## Computed density, density of states near the Fermi level and mean nearest-neighbour distance of crystals that contain platinum

I ran HSE12 calculations in the unnamed code for 10 crystals that contain platinum, and the table collects the resulting density, density of states near the Fermi level and mean nearest-neighbour distance. Keep in mind that the average atomic mass is simply worked out from the formula and involves no calculation of the crystal.

| crystal | structure | mean atomic mass (u) | density (g/cm³) | DOS within 0.2 eV of the Fermi level (states/eV per atom) | mean nearest-neighbour distance (Å) |
|---|---|---|---|---|---|
| Pt2B | Pnnm | 133.7 | 17.2 | 0.169 | 2.1330 |
| TiCu4Pt | F-43m | 82.9 | 10.8 | 0.220 | 2.5167 |
| Fe2PtSi | F-43m | 83.7 | 10.8 | 0.127 | 2.5559 |
| GaFe2Pt | F-43m | 94.1 | 11.5 | 0.479 | 2.6044 |
| PtRu | P4/nmm | 148.1 | 17.5 | 0.514 | 2.6274 |
| PtRh | P4/nmm | 149.0 | 17.3 | 0.829 | 2.6604 |
| Fe2PtSn | F-43m | 106.4 | 11.6 | 0.294 | 2.7048 |
| Pt4Mo | I4/m | 175.3 | 19.5 | 0.572 | 2.7263 |
| Fe2PtPb | F-43m | 128.5 | 13.2 | 0.295 | 2.7576 |
| AgPt | P4/nmm | 151.5 | 15.5 | 0.358 | 2.7876 |

In most cases, a crystal whose density is higher also has a density of states near the Fermi level that is higher. The trend does not hold everywhere. Pt2B has a higher density than GaFe2Pt (17.2 g/cm³ vs. 11.5 g/cm³), and still its density of states near the Fermi level (0.169 states/eV per atom) is lower than that of GaFe2Pt (0.479 states/eV per atom). At the top end of the density of states near the Fermi level column sits PtRh with 0.829 states/eV per atom. At the bottom end sits Fe2PtSi with 0.127 states/eV per atom.